**Computed volume per atom and Young's modulus for a set of crystals of space group P-6m2**

The table below collects the volume per atom and Young's modulus of 10 crystals of space group P-6m2, all of which were calculated with rev-vdW-DF2 in VASP.

| crystal | volume per atom (Å³) | Young's modulus (GPa) |
|---|---|---|
| AlInTe2 | 33.76 | 33.99 |
| WMoTe4 | 25.41 | 75.91 |
| CrMoSe4 | 19.68 | 81.61 |
| WMoTe2S2 | 21.31 | 82.67 |
| GePbC2 | 18.05 | 83.22 |
| WMoSe4 | 20.55 | 87.89 |
| WMoS4 | 17.91 | 101.58 |
| TiSiC2 | 11.44 | 142.10 |
| WMoO4 | 11.53 | 146.98 |
| BN | 8.84 | 234.95 |

On the whole, crystals with a larger volume per atom tend to have a lower Young's modulus, although the tendency is not without exceptions. WMoTe2S2 runs against this tendency: its volume per atom of 21.31 Å³ is larger than that of CrMoSe4 (19.68 Å³), yet its Young's modulus, 82.67 GPa, is higher than the 81.61 GPa found for CrMoSe4. A steady decline in the Young's modulus is found along WMoO4 146.98 GPa, WMoS4 101.58 GPa, WMoSe4 87.89 GPa, WMoTe4 75.91 GPa, where one element is exchanged for the next one down its group.